### Crystals that contain phosphorus: band gap, minimum optical phonon frequency and maximum zone-centre phonon frequency without LO shift

The values in the table are computed ones: the band gap, minimum optical phonon frequency and maximum zone-centre phonon frequency without LO shift of 6 crystals that contain phosphorus, from r2SCAN+D3(BJ) runs in VASP 6.6.1.

| crystal | structure | band gap (eV) | min. optical phonon at Γ (cm⁻¹) | max. phonon at Γ, no LO shift (cm⁻¹) |
|---|---|---|---|---|
| P2O3 | Fd-3m | 4.6 | 95.66 | 903.41 |
| AsP5 | Cm | 0.4 | 88.07 | 481.50 |
| BPS4 | I222 | 2.3 | 83.66 | 736.44 |
| Al4AsP3 | R3m | 1.6 | 73.35 | 473.07 |
| As3PSe6 | Pm | 0.3 | 47.37 | 343.36 |
| GePBr | P6_3mc | 0.4 | −73.88 | 360.73 |

In the band gap column the two ends are P2O3 and As3PSe6: P2O3 has the largest band gap with 4.6 eV, and As3PSe6 the smallest band gap with 0.3 eV. If you compare two crystals from the table, the one with the higher maximum zone-centre phonon frequency without LO shift usually also has the larger band gap. An example that breaks the trend is AsP5, which has a higher maximum zone-centre phonon frequency without LO shift than Al4AsP3 (481.50 cm⁻¹ and 473.07 cm⁻¹) but a band gap that is smaller (0.4 eV and 1.6 eV). If we split the table into the 3 crystals that contain arsenic and the rest, the mean band gap comes out at 0.8 eV and 2.4 eV respectively. A word on the phonon table for those new to it: negative frequencies are how imaginary ones are written, and any structure that has them is not stable in this form.